Results for zinc-doped crystals: distance to the site's neighbours and substitution energy

We calculated the distance to the site's neighbours and substitution energy of 11 zinc-doped crystals with PET-OMat-S, running UPET, and the values are set out in the table below.

| crystal | crystal structure | defect | mean distance to neighbours (Å) | substitution energy (eV) |
|---|---|---|---|---|
| Mn2HgSn | Pmmm | Zn-doped, cell of 32 atoms | 2.846 | -0.30 |
| ThAl2 | cubic Laves | Zn-doped, cell of 24 atoms | 2.827 | 0.15 |
| Al2Fe | I4/mmm | Zn-doped, cell of 27 atoms | 2.740 | 0.70 |
| Al4In2As5P | P3m1 | Zn-doped, cell of 36 atoms | 2.717 | 0.66 |
| InTe | – | Zn-doped, sheet, cell of 36 atoms | 2.696 | 0.31 |
| Al8SbAs7 | C2 | Zn-doped, cell of 32 atoms | 2.515 | 0.79 |
| AlAs | zinc blende | Zn-doped, cell of 32 atoms | 2.477 | 0.87 |
| LiHS | Ama2 | Zn-doped, cell of 48 atoms | 2.377 | 1.69 |
| Ga2InN3 | P3m1 | Zn-doped, cell of 36 atoms | 2.088 | 1.77 |
| YGa3N4 | P-43m | Zn-doped, cell of 32 atoms | 2.043 | 2.88 |
| AlBN2 | P3m1 | Zn-doped, cell of 36 atoms | 1.938 | 3.77 |

Among the crystals of the table, Zn-doped Mn2HgSn had the largest distance to the site's neighbours, at 2.846 Å, and Zn-doped AlBN2 the smallest, at 1.938 Å. Crystals with a larger distance to the site's neighbours tended to have a lower substitution energy. This did not hold for Zn-doped Al2Fe and Zn-doped InTe. The distance to the site's neighbours of Zn-doped Al2Fe was larger (2.740 Å against 2.696 Å), while its substitution energy was higher (0.70 eV against 0.31 eV). Each defect was neutral, and its energy was taken relative to the pure elements with which atoms were exchanged.